**Calculated maximum atomic spin moment and distance to the site's neighbours of point defects in crystals that contain iron**

For 19 point defects in crystals that contain iron, the table gives the maximum atomic spin moment and distance to the site's neighbours as calculated with PBEsol in VASP 6.6.1.

<table>
<tr><th>crystal</th><th>crystal structure</th><th>defect</th><th>max. spin moment of an atom (μB)</th><th>mean distance to neighbours (Å)</th></tr>
<tr><td>Sc2FeSO3</td><td>P-6m2</td><td>Se-doped, cell of 28 atoms</td><td>3.45</td><td>2.681</td></tr>
<tr><td>Fe2P</td><td>P-62m</td><td>16.7% Ni</td><td>2.05</td><td>2.654</td></tr>
<tr><td>FeCoNiPd</td><td>Pmmm</td><td>12.5% Ag</td><td>2.85</td><td>2.634</td></tr>
<tr><td>FeW3</td><td>Fm-3m</td><td>Ni-doped, cell of 32 atoms</td><td>1.83</td><td>2.611</td></tr>
<tr><td>InFeNi6</td><td>P4/mmm</td><td>16.7% Co</td><td>2.76</td><td>2.596</td></tr>
<tr><td>FeNi</td><td>P4/mmm</td><td>Au-doped, cell of 32 atoms</td><td>2.59</td><td>2.564</td></tr>
<tr><td>Al2Fe3Si3</td><td>P-1</td><td>As-doped, cell of 32 atoms</td><td>0.23</td><td>2.549</td></tr>
<tr><td>Fe6CoPt</td><td>P4/mmm</td><td>4.17% Mn</td><td>2.77</td><td>2.548</td></tr>
<tr><td>Fe5Ni3</td><td>C222</td><td>10% Zn, +2% biaxial strain in the (001) plane</td><td>2.56</td><td>2.525</td></tr>
<tr><td>FeCo4Ni</td><td>P3m1</td><td>25% Ga, +1% biaxial strain in the (0001) plane</td><td>2.33</td><td>2.495</td></tr>
<tr><td>Fe</td><td>bcc</td><td>12.5% Ta</td><td>2.39</td><td>2.476</td></tr>
<tr><td>FeCo</td><td>CsCl type</td><td>Al-doped, cell of 32 atoms</td><td>2.72</td><td>2.452</td></tr>
<tr><td>Fe3Ni2</td><td>P4/mmm</td><td>16.7% Co</td><td>2.50</td><td>2.450</td></tr>
<tr><td>Fe3Co3Si2</td><td>R3m</td><td>25% As</td><td>2.70</td><td>2.434</td></tr>
<tr><td>TaFe2</td><td>P6_3/mmc</td><td>12.5% Zn</td><td>1.35</td><td>2.430</td></tr>
<tr><td>Fe3Co</td><td>P4/mmm</td><td>12.5% Mn</td><td>2.48</td><td>2.413</td></tr>
<tr><td>Fe2Co3Ag3</td><td>P4mm</td><td>12.5% Ni</td><td>2.88</td><td>2.399</td></tr>
<tr><td>Fe5Si3</td><td>P6_3/mcm</td><td>Mn-doped, cell of 32 atoms</td><td>1.71</td><td>2.344</td></tr>
<tr><td>TaFePb2O6</td><td>Fm-3m</td><td>Zr-doped, cell of 40 atoms</td><td>3.89</td><td>2.049</td></tr>
</table>

No consistent trend links the maximum atomic spin moment to the distance to the site's neighbours among the crystals listed. Se-doped Sc2FeSO3 has the largest distance to the site's neighbours in the table (2.681 Å), and Zr-doped TaFePb2O6 has the smallest distance to the site's neighbours (2.049 Å).